The following table presents calculated values of the outward shift of the neighbours and maximum shift of a host atom for 11 point defects in crystals that contain silicon. The calculations were performed in CP2K with PBEsol.

```
crystal   crystal structure                                                defect  mean outward shift of neighbours (Å)  max. shift of a host atom (Å)
SiGe2Sn                  Cm     Si-on-Sn antisite (site 2 of 3), cell of 36 atoms                                −0.185                            0.2
SrSiO3     cubic perovskite                          Sr vacancy, cell of 39 atoms                                 0.024                            0.1
Ni3RuSi8              Pm-3m                          Si vacancy, cell of 23 atoms                                −0.008                            0.0
Si                     Ia-3                          Si vacancy, cell of 31 atoms                                −0.411                            1.1
Si9Ge                   R3m            Si vacancy (site 3 of 9), cell of 29 atoms                                −0.339                            0.4
SiGeO4              P-42_1m                   Ge-on-Si antisite, cell of 24 atoms                                 0.074                            0.1
SiGe3                  P3m1            Ge vacancy (site 5 of 9), cell of 35 atoms                                −0.606                            2.2
SiC                  P6_3mc            Si vacancy (site 1 of 2), cell of 31 atoms                                 0.240                            0.3
Si5Ge7                   R3            Si vacancy (site 3 of 5), cell of 23 atoms                                −0.372                            0.4
Si3Ge2Sn               Imm2  Ge vacancy (next to 2 Ge and 2 Sn), cell of 29 atoms                                −0.384                            0.5
Si2GeC                 P3m1            Si vacancy (4-fold site), cell of 35 atoms                                 0.135                            0.4
```

The outward shift of the neighbours ranges from −0.606 Å for the Ge vacancy in SiGe3 to 0.240 Å for the Si vacancy in SiC. On the whole, the maximum shift of a host atom is smaller where the outward shift of the neighbours is larger. The Si vacancy in SiC departs from this tendency: its outward shift of the neighbours is larger than that of the Si vacancy in Ni3RuSi8 (0.240 Å against −0.008 Å), yet its maximum shift of a host atom is larger (0.3 Å against 0.0 Å).